We calculated the c-axis product of resistivity and mean free path, lattice parameter c, formation energy and density of 11 crystals of space group I-4m2 with PBEsol in Quantum ESPRESSO 7.5 and give the results in the table.

```
crystal,c-axis product of resistivity and mean free path (×10⁻¹⁶ Ω m²),c (Å),formation energy (eV/atom),density (g/cm³)
AlCuPt2,6.597,7.90,-0.543,14.43
PdPtGe,6.606,6.16,-0.451,12.77
PdSiGe,7.492,7.61,-0.017,6.81
AlCuRu2,10.039,7.26,-0.078,9.36
AlCuAg2,11.434,8.10,-0.076,8.59
WMoC,11.977,7.98,-0.094,13.33
TiSiC,13.936,7.12,-0.046,4.22
AlCuAu2,15.997,8.25,-0.282,13.52
TiWC,16.461,8.49,-0.417,10.68
TiMoC,16.480,8.48,-0.452,6.84
VMoC,31.951,8.06,-0.261,7.59
```

On the whole, the lattice parameter c rises with the c-axis product of resistivity and mean free path: where the c-axis product of resistivity and mean free path is larger, the lattice parameter c tends to be larger too. Compare TiSiC and AlCuPt2: the c-axis product of resistivity and mean free path is 13.936 ×10⁻¹⁶ Ω m² for TiSiC and 6.597 ×10⁻¹⁶ Ω m² for AlCuPt2, while the lattice parameter c is 7.12 Å and 7.90 Å. So here the larger c-axis product of resistivity and mean free path goes with the smaller lattice parameter c. Averaged over the 3 crystals that contain molybdenum, the c-axis product of resistivity and mean free path is 20.136 ×10⁻¹⁶ Ω m². Over the rest it is 11.070 ×10⁻¹⁶ Ω m².